**Computed density of states near the Fermi level and formation energy for a set of crystals of two elements**

For 20 crystals of two elements, the density of states near the Fermi level and formation energy were calculated with r2SCAN+SOC in the unnamed code. The values are given below.

\begin{tabular}{lrr}
\hline
crystal & DOS within 0.2 eV of the Fermi level (states/eV per atom) & formation energy (eV/atom) \\
\hline
ThSi (P6\_3/mmc) & 0.27 & -0.2999 \\
AlAu5 (P-62m) & 0.29 & -0.1466 \\
OsB2 (P6\_3/mmc) & 0.29 & -0.2050 \\
TaP (P-62m) & 0.32 & -0.4113 \\
Al2Ru (Cmcm) & 0.33 & -0.6858 \\
InCu2 (P4/nmm) & 0.36 & 0.0389 \\
IrB2 (P6\_3/mmc) & 0.38 & -0.0526 \\
ThP2 (P4/nmm) & 0.40 & -1.1724 \\
W5Mo3 (P4/mmm) & 0.45 & 0.0051 \\
TiAl2 (I4/mmm) & 0.47 & -0.2859 \\
VMo7 (P4/mmm) & 0.53 & -0.0613 \\
TaSn2 (I4/mcm) & 0.53 & 0.0407 \\
Nb2P3 (P-6m2) & 0.71 & -0.7931 \\
V5Ir (Cmmm) & 0.72 & -0.3590 \\
InPd5 (R32) & 0.73 & -0.3307 \\
Th2Ga (I4/mcm) & 0.88 & -0.4308 \\
Th2Al (I4/mcm) & 0.91 & -0.2802 \\
VRh8 (I4/mmm) & 1.03 & -0.1901 \\
Th3Al2 (P4/mbm) & 1.12 & -0.2786 \\
Th3Na (Cu3Au type) & 1.29 & 0.4054 \\
\hline
\end{tabular}

In this set, the formation energy and the density of states near the Fermi level appear unrelated. The formation energy of Th3Na, 0.4054 eV/atom, is the highest formation energy in the table. At the other end stands ThP2 with -1.1724 eV/atom. Mean formation energy: -0.7923 eV/atom for the 3 crystals that contain phosphorus, -0.1833 eV/atom for all others.